# Table of band gaps, crystals that contain selenium

The table lists band gaps for 6 crystals that contain selenium, calculated with B3LYP in VASP. All structures were relaxed with HSE06+D3 before these calculations. Unlike the other columns, mean atomic mass is fixed by the formula.

| crystal | structure | band gap (eV) | mean atomic mass (u) |
|---|---|---|---|
| As2Se3 | C2/m | 1.497 | 77.4 |
| InSe | P6_3/mmc | 1.530 | 96.9 |
| Bi3Sb3Te3Se4S2 | P1 | 1.570 | 117.0 |
| In8Se5S3 | Cm | 1.646 | 88.1 |
| Bi6Te3Se4S2 | P-1 | 1.882 | 134.4 |
| Se2C | Pnma | 3.568 | 56.7 |

Within these crystals, band gap says little about mean atomic mass. Of all entries, Se2C shows the largest band gap (3.568 eV) and As2Se3 the smallest (1.497 eV).